For 10 films with (110) faces, the table gives the net spin moment per atom and work function as calculated with PBEsol in VASP.

\begin{tabular}{lrrrr}
\hline
crystal & crystal structure & film & net moment per atom (μB) & work function (eV) \\
\hline
Fe2CoPd(110) & P4/mmm & 5.7 Å & 1.976 & 4.87 \\
GdYN2(110) & P4/mmm & 9.8 Å & 1.749 & 2.90 \\
Fe2CoNi2(110) & I4mm & 5.2 Å & 1.731 & 4.80 \\
MnFeCo2Ni2Pt2(110) & – & 8 Å, Fe at the surface & 1.474 & 5.17 \\
Hf2Fe3Co5(110) & – & 10 Å, Hf at the surface & 1.310 & 3.72 \\
MnCo2Si(110) & Heusler & 5.9 Å & 1.052 & 4.83 \\
CoNi2Cu2(110) & I4/mmm & 5.3 Å & 0.610 & 4.90 \\
Ni4AuPt(110) & – & 8 Å, Au at the surface & 0.488 & 5.16 \\
NiAu2(110) & – & 9 Å, Ni at the surface & 0.193 & 4.79 \\
In2CoNi(110) & P4/mmm & 6.6 Å & 0.133 & 4.59 \\
\hline
\end{tabular}

The work function does not follow the net spin moment per atom in any recognisable way within this table.